**Crystals of two elements and their elastic constant C11, Poisson's ratio and longitudinal speed of sound**

Here we collect 9 crystals of two elements. For each one the table gives the elastic constant C11, Poisson's ratio and longitudinal speed of sound, calculated with PBEsol+D3(BJ) using GPAW 26.7.0.

| crystal | structure | C11 (GPa) | Poisson's ratio | longitudinal speed of sound (km/s) |
|---|---|---|---|---|
| CaHg | CsCl type | 70.65 | 0.2665 | 3.24 |
| ZnO | rock salt | 287.83 | 0.3292 | 6.52 |
| MgO | rock salt | 328.96 | 0.1814 | 9.78 |
| BaHg | CsCl type | 49.26 | 0.2721 | 2.59 |
| Li2S | antifluorite | 91.15 | 0.1991 | 7.37 |
| LiH | rock salt | 109.90 | 0.0677 | 11.15 |
| AlAs | wurtzite | 132.78 | 0.2893 | 5.80 |
| Al2Au | antifluorite | 164.90 | 0.3461 | 4.80 |
| SrHg | CsCl type | 56.74 | 0.2767 | 2.82 |

On the whole, a higher elastic constant C11 goes with a higher longitudinal speed of sound in this table. Expect some exceptions. Not every pair follows this. For ZnO the elastic constant C11 is 287.83 GPa and the longitudinal speed of sound is 6.52 km/s. For LiH they are 109.90 GPa and 11.15 km/s. So the higher elastic constant C11 here comes with the lower longitudinal speed of sound. The highest elastic constant C11 in the table belongs to MgO (328.96 GPa). The lowest elastic constant C11 belongs to BaHg (49.26 GPa).